Here we collect 9 point defects in crystals that contain zinc together with their maximum atomic spin moment and maximum gap near the Fermi level. Every value was calculated with LDA, using SIESTA. The crystal structures used here had been relaxed beforehand with r2SCAN.

| crystal | crystal structure | defect | max. spin moment of an atom (μB) | max. gap near the Fermi level (eV) |
|---|---|---|---|---|
| ZnGa2S4 | I-4 | N-doped, cell of 35 atoms | 0.700 | 2.0 |
| MgZnCdO3 | P2_1/m | Cu-doped, cell of 24 atoms | 0.510 | 0.3 |
| Zn4Si3GeN8 | P1 | N vacancy (site 2 of 8), cell of 31 atoms | 0.272 | 1.9 |
| Mg4ZnCdO6 | Cm | Mg vacancy (site 1 of 4), cell of 35 atoms | 0.422 | 1.9 |
| ZnO | wurtzite | Au-doped, cell of 36 atoms | 0.296 | 0.6 |
| ZnI2 | – | S-doped, sheet, cell of 36 atoms | 0.632 | 2.5 |
| ZnS | zinc blende | Ni-doped, cell of 32 atoms | 1.205 | 1.4 |
| MgZnCd2S4 | P3m1 | Mn-doped, cell of 32 atoms | 4.499 | 1.3 |
| Cs2MgZnF6 | Fm-3m | Sb-doped, cell of 40 atoms | 0.581 | 4.7 |

The maximum gap near the Fermi level and the maximum atomic spin moment do not appear to be related in any clear way here. Splitting the table in two, we find a mean maximum gap near the Fermi level of 0.9 eV for the 3 crystals that contain oxygen and of 2.3 eV for the rest.